### Density of states near the Fermi level and work function of films with (11-20) faces

The following values of the density of states near the Fermi level and work function refer to 8 films with (11-20) faces and were obtained from PBE calculations performed with SIESTA. All structures used here were previously relaxed with PBEsol.

| crystal | crystal structure | film | DOS within 0.2 eV of the Fermi level (states/eV per atom) | work function (eV) |
|---|---|---|---|---|
| YSc(11-20) | WC type | 3.4 Å | 3.0 | 1.94 |
| LaCuGe(11-20) | P6_3/mmc | 6.4 Å | 0.8 | 3.25 |
| Al5NiCuPt2(11-20) | P3m1 | 8.1 Å | 0.5 | 4.32 |
| Al4CuRu(11-20) | R-3m | 8.2 Å | 0.5 | 4.19 |
| NbN(11-20) | NiAs type | 8.9 Å | 0.4 | 3.57 |
| Al2Ga2PdGe(11-20) | R3m | 6.4 Å | 0.4 | 4.22 |
| Mn2NiAuSb2(11-20) | R3m | 8.6 Å | 0.4 | 4.21 |
| GaAl3As4(11-20) | P-3m1 | 3.7 Å | 0.3 | 5.36 |

Taken as a whole, the data suggest that a higher density of states near the Fermi level is usually accompanied by a smaller work function. The tendency does not hold for Al5NiCuPt2(11-20) and NbN(11-20). With a density of states near the Fermi level of 0.5 states/eV per atom, Al5NiCuPt2(11-20) exceeds NbN(11-20) (0.4 states/eV per atom) in this respect, but its work function of 4.32 eV is larger than that of NbN(11-20), which is 3.57 eV. The largest work function in the table belongs to GaAl3As4(11-20) (5.36 eV), the smallest to YSc(11-20) (1.94 eV). Averaged over the 4 crystals that contain aluminium, the work function is 4.52 eV. For the others it is 3.24 eV.